# Crystals of space group P4/mmm that contain nitrogen, calculated mean nearest-neighbour distance, density of states near the Fermi level and Fermi velocity

For 6 crystals of space group P4/mmm that contain nitrogen, the table lists mean nearest-neighbour distance, density of states near the Fermi level and Fermi velocity as calculated at the PBE level in Quantum ESPRESSO.

| crystal | mean nearest-neighbour distance (Å) | DOS within 0.2 eV of the Fermi level (states/eV per atom) | mean Fermi velocity (×10⁵ m/s) |
|---|---|---|---|
| HfCrN2 | 2.19 | 0.4 | 5.68 |
| TiTaCN | 2.18 | 0.4 | 7.78 |
| NbCrCN | 2.13 | 0.4 | 5.19 |
| ZrTaN2 | 2.25 | 0.4 | 8.92 |
| Ti2PN | 2.33 | 0.6 | 5.18 |
| Zr2TeN | 2.69 | 0.8 | 5.85 |

At the top end of mean nearest-neighbour distance is Zr2TeN with 2.69 Å. At the bottom end is NbCrCN with 2.13 Å. Where the density of states near the Fermi level is higher, the mean nearest-neighbour distance tends to be larger too.